The table lists the mean nearest-neighbour distance and density of 12 crystals of space group Cm, calculated with PBEsol in VASP. The mean atomic mass follows from the formula of each crystal and therefore does not depend on the calculations.

| crystal | mean nearest-neighbour distance (Å) | mean atomic mass (u) | density (g/cm³) |
|---|---|---|---|
| SnPb5Se3S3 | 2.9447 | 124 | 7.71 |
| MgHg3Te4 | 2.8075 | 142 | 6.87 |
| V4AlPd2Bi | 2.4918 | 82 | 9.02 |
| Si3Sn2 | 2.4640 | 64 | 4.22 |
| Al3Ga2In3P8 | 2.3889 | 51 | 3.82 |
| In2B5Sb5P2 | 2.1988 | 68 | 6.05 |
| Zr3Ti3C2N4 | 2.1665 | 41 | 6.34 |
| Zr2VWN4 | 2.1484 | 59 | 9.19 |
| Al8Si3C3 | 2.1124 | 24 | 2.68 |
| MgCd4O5 | 2.1053 | 55 | 6.01 |
| TaSi5Ge3C3 | 2.0198 | 48 | 5.31 |
| B6P5N | 1.7919 | 19 | 3.08 |

The mean nearest-neighbour distance ranges from 1.7919 Å for B6P5N to 2.9447 Å for SnPb5Se3S3. As a rule, a larger mean nearest-neighbour distance goes with a higher mean atomic mass, though not in every case. Compare Zr3Ti3C2N4 (mean nearest-neighbour distance 2.1665 Å, mean atomic mass 41 u) with MgCd4O5 (mean nearest-neighbour distance 2.1053 Å, mean atomic mass 55 u). The mean nearest-neighbour distance is larger for Zr3Ti3C2N4, but the mean atomic mass is lower, contrary to the tendency.